### Numerical experiment: density, elastic constant C12 and mean nearest-neighbour distance of elemental crystals

In this experiment 14 elemental crystals were calculated with optB88-vdW in SIESTA, and their density, elastic constant C12 and mean nearest-neighbour distance are set out below.

```
crystal  structure  density (g/cm³)  C12 (GPa)  mean nearest-neighbour distance (Å)
Ir             fcc            21.75      233.6                                 2.75
Pt             fcc            20.53      223.4                                 2.82
Au             bcc            18.26      163.4                                 2.85
Ni             fcc             9.07      188.7                                 2.48
Cd            R-3m             8.37       40.5                                 3.06
Te           Pm-3m             6.31       26.9                                 3.23
Te          P3_121             6.18       16.8                                 2.99
Te          P3_221             5.97       12.3                                 2.96
C          diamond             3.41      121.6                                 1.56
Al             fcc             2.65       51.2                                 2.88
Mg             fcc             1.77       26.0                                 3.18
Na             bcc             1.07        8.4                                 3.59
Li             fcc             0.58       13.1                                 3.03
Li             bcc             0.58       13.8                                 2.95
```

The elastic constant C12 and the density broadly go together: crystals whose elastic constant C12 is higher mostly have a higher density. A departure from this is found for C and Te (Pm-3m). Although the elastic constant C12 of C is higher (121.6 GPa versus 26.9 GPa), its density is lower (3.41 g/cm³ versus 6.31 g/cm³). Of the crystals in the table, Ir has the highest elastic constant C12, at 233.6 GPa, and Na the lowest, at 8.4 GPa.